Crystals that contain selenium: band gaps

The following table contains calculated values of band gaps for 12 crystals that contain selenium. The calculations were carried out in VASP with HSE06. Before these calculations, the crystal structures had been relaxed with rev-vdW-DF2. It should be kept in mind that the mean atomic mass follows from the formula and is not a result of the calculations.

| crystal | mean atomic mass (u) | band gap (eV) |
|---|---|---|
| MoSn2Se3S3 (P3m1) | 74.05 | 0.000 |
| Nb2WMo3Se6S6 (P-62m) | 73.54 | 0.000 |
| ZrWSnSe6 (P3m1) | 96.40 | 0.000 |
| Pt3MoTe3Se4S (Pm) | 117.66 | 0.000 |
| TiPtTe2Se2 (P-3m1) | 109.35 | 0.000 |
| Ca2Bi2Se5 (P-3m1) | 99.22 | 1.380 |
| Mo2Te3Se (Pmn2_1) | 108.95 | 1.135 |
| Ge3SnSe4 (P2_1/m) | 81.56 | 0.862 |
| Sc2Ge2Se2S3 (P3m1) | 54.37 | 1.316 |
| W3MoTe2Se6 (P-6m2) | 114.71 | 0.569 |
| PbSe (rock salt) | 143.09 | 0.810 |
| WMoSe2S2 (P3m1) | 83.64 | 1.346 |

TiPtTe2Se2 and Mo2Te3Se have nearly the same mean atomic mass, 109.35 u and 108.95 u, but clearly different values of band gap: 0.000 eV for TiPtTe2Se2 and 1.135 eV for Mo2Te3Se. If the mean atomic mass and the band gap of the crystals are compared, no clear pattern is found.